Volume per atom and density computed for crystals with the rock-salt structure

This file covers 21 crystals with the rock-salt structure. Their volume per atom and density are results of calculations with SevenNet-0 in SevenNet, not measured values. Mean atomic masses are derived from the formulas and do not depend on the calculations.

| crystal | mean atomic mass (u) | volume per atom (Å³) | density (g/cm³) |
|---|---|---|---|
| NiH | 29.85 | 6.37 | 7.78 |
| LiI | 66.92 | 27.33 | 4.07 |
| YbSe | 126.01 | 25.89 | 8.08 |
| LaO | 77.45 | 17.21 | 7.47 |
| MoC | 53.98 | 10.49 | 8.54 |
| NiS | 45.38 | 13.31 | 5.66 |
| YBi | 148.94 | 31.85 | 7.77 |
| AgBr | 93.89 | 25.09 | 6.21 |
| ZrS | 61.64 | 18.08 | 5.66 |
| PtSi | 111.58 | 15.89 | 11.66 |
| PbO | 111.60 | 18.35 | 10.10 |
| InSb | 118.29 | 28.85 | 6.81 |
| MnN | 34.47 | 8.77 | 6.53 |
| TbAs | 116.93 | 25.11 | 7.73 |
| MgS | 28.18 | 17.82 | 2.63 |
| CeO | 78.06 | 15.47 | 8.38 |
| NaF | 20.99 | 12.93 | 2.70 |
| LiCl | 21.20 | 16.94 | 2.08 |
| BaO | 76.66 | 22.03 | 5.78 |
| LiH | 3.97 | 8.04 | 0.82 |
| WC | 97.93 | 10.60 | 15.34 |

Values of the density lie between 0.82 g/cm³, for LiH, and 15.34 g/cm³, for WC. The density and the mean atomic mass broadly increase together: where the density is higher, the mean atomic mass is usually higher. One case that departs from this is MoC, whose density of 8.54 g/cm³ exceeds the 6.81 g/cm³ of InSb, while its mean atomic mass of 53.98 u is lower than the 118.29 u of InSb. The volume per atom of InSb is 28.85 Å³, compared with 10.49 Å³ for MoC. This difference outweighs the heavier atoms of InSb, which is why InSb is the less dense crystal.